The band gap and density were calculated for 11 crystals of 5 elements. The method is PBEsol. The program is GPAW.

| crystal | band gap (eV) | density (g/cm³) |
|---|---|---|
| Cd2Sn5PbTe6Se2 (Fmmm) | 0.0 | 6.995 |
| AlGaIn2SbAs3 (Amm2) | 0.0 | 5.210 |
| Cu2HgGeTe2S2 (Fmm2) | 0.0 | 6.321 |
| KLaFeBiO6 (F-43m) | 0.0 | 6.773 |
| GaCuHg2Se3S (P1) | 0.0 | 6.881 |
| Cs2GeSnBrCl5 (Pmmm) | 0.2 | 3.765 |
| AlGaInSbAs2 (C2) | 0.2 | 5.054 |
| Sr2CaGa3Si3H3 (R3) | 0.2 | 3.976 |
| Rb2Ti2Cu2PN3 (Fmm2) | 0.6 | 4.238 |
| ZrZnCuAgSe4 (I-4) | 0.8 | 5.593 |
| Al3GaTe2Se2S2 (P1) | 1.7 | 3.939 |

The density is highest for Cd2Sn5PbTe6Se2 (6.995 g/cm³) and lowest for Cs2GeSnBrCl5 (3.765 g/cm³). Crystals with a higher density mostly have a smaller band gap. One exception is ZrZnCuAgSe4. It has a higher density than Cs2GeSnBrCl5 (5.593 g/cm³ against 3.765 g/cm³), but a larger band gap (0.8 eV against 0.2 eV).

PBEsol tends to give band gaps below the measured ones.